For 7 films with (110) faces, we calculated band gap, ionisation energy and electron affinity with PBEsol, using Quantum ESPRESSO. The results are given in the following table. The crystal structures used here had been relaxed beforehand with r2SCAN.

| crystal | crystal structure | film | band gap (eV) | ionisation energy (eV) | electron affinity (eV) |
|---|---|---|---|---|---|
| NaH(110) | rock salt | 11.9 Å | 2.7 | 4.062 | 1.333 |
| SiO2(110) | C222_1 | 4.4 Å | 5.6 | 8.371 | 2.753 |
| SrC2(110) | I4/mmm | 8.7 Å | 1.7 | 4.604 | 2.943 |
| NaNO2(110) | Imm2 | 15.2 Å | 2.3 | 5.670 | 3.329 |
| BeS(110) | zinc blende | 20.7 Å | 2.7 | 6.420 | 3.722 |
| AlSb(110) | zinc blende | 8.8 Å | 0.8 | 4.910 | 4.151 |
| AlAs(110) | zinc blende | 10.0 Å | 0.8 | 5.338 | 4.557 |

The band gap and the electron affinity tend to move in opposite directions: a larger band gap usually comes with a smaller electron affinity. Not every pair follows the rule. For BeS(110) the band gap is 2.7 eV and for SrC2(110) it is 1.7 eV, yet the electron affinity of BeS(110) (3.722 eV) is larger than that of SrC2(110) (2.943 eV). The largest electron affinity in the table belongs to AlAs(110), at 4.557 eV, and the smallest to NaH(110), at 1.333 eV.